### Crystals of three elements: Debye temperature, elastic constant C44 and Young's modulus

For 17 crystals of three elements we compute the Debye temperature, elastic constant C44 and Young's modulus with PET-MAD-S 1.6, using UPET, and collect the results in the table below.

```
crystal                    elastic Debye temperature (K)  C44 (GPa)  Young's modulus (GPa)
Na6BiP (P-6m2)                                       207        6.6                   26.4
NaAlGa3 (P6/mmm)                                     201        7.6                   31.6
Rb2WCl6 (Fm-3m)                                      135        9.2                   15.1
CaPdBr6 (R-3)                                        179       14.8                   32.1
CuSbS2 (P3m1)                                        268       21.3                   65.4
SiGeSn2 (P-4m2)                                      242       32.0                   63.6
Al2GaAs3 (P3m1)                                      358       35.3                  100.1
AlGa4As5 (R3m)                                       332       35.5                  100.2
MgAgF3 (cubic perovskite)                            418       36.2                  112.4
Mo4Ge3Sn (R3m)                                       258       36.9                   93.0
Si3As3N (P6_3/m)                                     388       41.1                   98.5
Al3Sb2As (I-4m2)                                     308       42.6                   80.3
AlCuO2 (P6_3/mmc)                                    657       49.3                  237.8
Zr2TiN (P6_3/mmc)                                    441       53.4                  176.2
Cu2AgAu (I4/mmm)                                     238       61.7                  100.8
Li6MoO6 (R-3)                                        634       69.2                  130.2
VWC (I-4m2)                                          440       84.0                  275.8
```

As a rule, though not without exception, the crystals with the higher elastic constant C44 also show the higher Young's modulus. Compare Al3Sb2As with AlGa4As5. The elastic constant C44 of Al3Sb2As is higher (42.6 GPa against 35.5 GPa), while its Young's modulus is lower (80.3 GPa against 100.2 GPa). The tendency fails again for Mo4Ge3Sn and Al2GaAs3. Mo4Ge3Sn has the higher elastic constant C44, 36.9 GPa against 35.3 GPa, while its Young's modulus of 93.0 GPa remains lower than the 100.1 GPa we find for Al2GaAs3. For the elastic constant C44, VWC marks the upper end of the table at 84.0 GPa, and Na6BiP marks the lower end at 6.6 GPa.